# Crystals of three elements: computed densities of states near the Fermi level

We calculated the densities of states near the Fermi level of 15 crystals of three elements. The method was LDA, and the program was GPAW. The results are in the table. A prior relaxation with r2SCAN supplied the crystal structures. We did not calculate the mean atomic mass. We read it off the chemical formula.

| crystal | mean atomic mass (u) | DOS within 0.2 eV of the Fermi level (states/eV per atom) |
|---|---|---|
| SiPbP2 (I-42d) | 74.31 | 0.03 |
| Cu4Ag3Pt (Pmm2) | 96.61 | 0.25 |
| Hf4CN3 (I4/mmm) | 96.00 | 0.26 |
| ZrCu2Si2 (I4/mmm) | 54.90 | 0.26 |
| Cu5AuSn2 (Pmm2) | 94.02 | 0.26 |
| Li3MgIn4 (P-4m2) | 63.05 | 0.38 |
| LaCo2B2 (I4/mmm) | 55.68 | 0.45 |
| InCuSe2 (I4_1/amd) | 84.08 | 0.48 |
| GaPt6Pb (P4/mmm) | 180.93 | 0.51 |
| LaFeO3 (cubic perovskite) | 48.55 | 0.52 |
| HfTi3Ge4 (Pmmm) | 76.58 | 0.54 |
| TiNbO4 (Cmmm) | 34.13 | 0.59 |
| BiSbTe3 (Immm) | 142.71 | 0.65 |
| La2Mg3Cd5 (Amm2) | 91.28 | 0.71 |
| TaCo6Mo (P-6m2) | 78.81 | 0.99 |

TaCo6Mo had the highest density of states near the Fermi level in the table, 0.99 states/eV per atom. SiPbP2 had the lowest, 0.03 states/eV per atom. Density of states near the Fermi level and mean atomic mass showed no clear relation in this table. A similar density of states near the Fermi level did not mean a similar mean atomic mass. GaPt6Pb and LaFeO3 had density of states near the Fermi level values of 0.51 states/eV per atom and 0.52 states/eV per atom, but mean atomic mass values of 180.93 u and 48.55 u.